This table collects calculated values of volume per atom, density and shear modulus for 15 crystals of space group Amm2. The calculations used PET-OMAD-S as implemented in UPET 0.3.1.

```
crystal      volume per atom (Å³)  density (g/cm³)  shear modulus (GPa)
Ta3W3B2P2                    13.1             14.9                  111
Zn3Pt3SiSn                   15.2             12.7                   14
Pd5PtGe3                     14.8             11.7                   37
HfTi3N2                      12.8              7.6                  123
Sc2Zn2CdPd                   17.4              7.0                   42
Ba2TiSnO6                    13.5              6.6                   85
HfVSi4                       14.3              6.6                   84
YSc2In2N5                    12.4              6.4                  111
Ga4BiSb3                     29.3              6.1                   23
Zn4Te3Se                     26.6              5.6                   23
Ca2GaPb                      28.2              5.3                   23
MoSiO5                       11.3              4.3                   85
NaAgCl2                      22.0              3.8                    7
Mg3ZnTeSe2S                  25.8              3.7                   16
Cs5KS6                       36.4              3.4                    7
```

The shear modulus and the volume per atom broadly run in opposite directions. One exception is Ga4BiSb3. Its shear modulus of 23 GPa exceeds the 7 GPa of NaAgCl2, but its volume per atom (29.3 Å³) is larger than that of NaAgCl2 (22.0 Å³). A mean shear modulus of 24 GPa holds for the 4 crystals that contain zinc. The rest have a mean of 63 GPa.